# Point defects in crystals that contain scandium: gap between filled and empty levels and maximum atomic spin moment

What this table holds is the gap between filled and empty levels and maximum atomic spin moment of 8 point defects in crystals that contain scandium. None of it is measured: every value comes from LDA calculations run in SIESTA 5.4.2. The starting point is a set of structures relaxed with PBE, a different method from the one behind these results.

```
crystal     crystal structure                                      defect  gap between filled and empty levels (eV)  max. spin moment of an atom (μB)
ScHO2                    Pnma                Sc vacancy, cell of 31 atoms                                     0.105                               0.6
ScAlO3                    R3c                  Cd-doped, cell of 40 atoms                                     0.000                               0.1
Sc2O3                    C2/m                   N-doped, cell of 30 atoms                                     0.317                               0.7
Sc3Al2InN6               P3m1                  Hg-doped, cell of 36 atoms                                     0.000                               0.1
ScAlN2                   P3m1                Sc vacancy, cell of 35 atoms                                     0.267                               0.6
ScGaIn2O6                  R3                  Sr-doped, cell of 40 atoms                                     0.000                               0.1
ScAl2InO6                  R3  Al vacancy (site 2 of 2), cell of 39 atoms                                     0.000                               0.4
Ba2ScTaO6              P4/mmm            H interstitial, cell of 31 atoms                                     0.172                               0.6
```

If you split the table, the 3 crystals that contain indium come to a mean gap between filled and empty levels of 0.000 eV, and the rest to 0.172 eV. There is a tendency here: where the gap between filled and empty levels is larger, the maximum atomic spin moment is usually larger too.